The table below collects the minimum optical phonon frequency, volume per atom and band gap for 8 crystals of space group P2_1/c that contain oxygen. Every value comes from a PBEsol calculation carried out in the unnamed code.

| crystal | min. optical phonon at Γ (cm⁻¹) | volume per atom (Å³) | band gap (eV) |
|---|---|---|---|
| TaIrO4 | -87.39 | 10.135 | 0.255 |
| ScAl2InO6 | -92.09 | 10.798 | 2.564 |
| YScAl2O6 | -106.50 | 11.291 | 3.265 |
| La2ScAlO6 | 77.26 | 11.926 | 4.272 |
| La2ScGaO6 | 86.54 | 12.393 | 4.287 |
| ZrSnO4 | 88.46 | 12.480 | 2.611 |
| MgAlPO5 | 81.47 | 12.496 | 5.085 |
| La2ScInO6 | 81.13 | 13.484 | 4.205 |

Looking at the volume per atom and the minimum optical phonon frequency side by side, the two tend to increase together: a larger volume per atom mostly comes with a higher minimum optical phonon frequency. Set against TaIrO4, YScAl2O6 breaks the pattern: with 11.291 Å³ its volume per atom is larger than the 10.135 Å³ of TaIrO4, but with -106.50 cm⁻¹ its minimum optical phonon frequency is lower than the -87.39 cm⁻¹ of TaIrO4. Splitting the table into the 3 crystals that contain lanthanum and all others gives mean volumes per atom of 12.601 Å³ and 11.440 Å³, respectively. Among the crystals listed, the largest volume per atom belongs to La2ScInO6 (13.484 Å³) and the smallest volume per atom to TaIrO4 (10.135 Å³). In the series La2ScAlO6 11.926 Å³, La2ScGaO6 12.393 Å³, La2ScInO6 13.484 Å³, where only one element changes as it moves down its group, the volume per atom rises at every step.

Readers of the phonon tables should take any negative frequency to mean an imaginary frequency, and a structure that shows one is not stable in the form in which it was computed.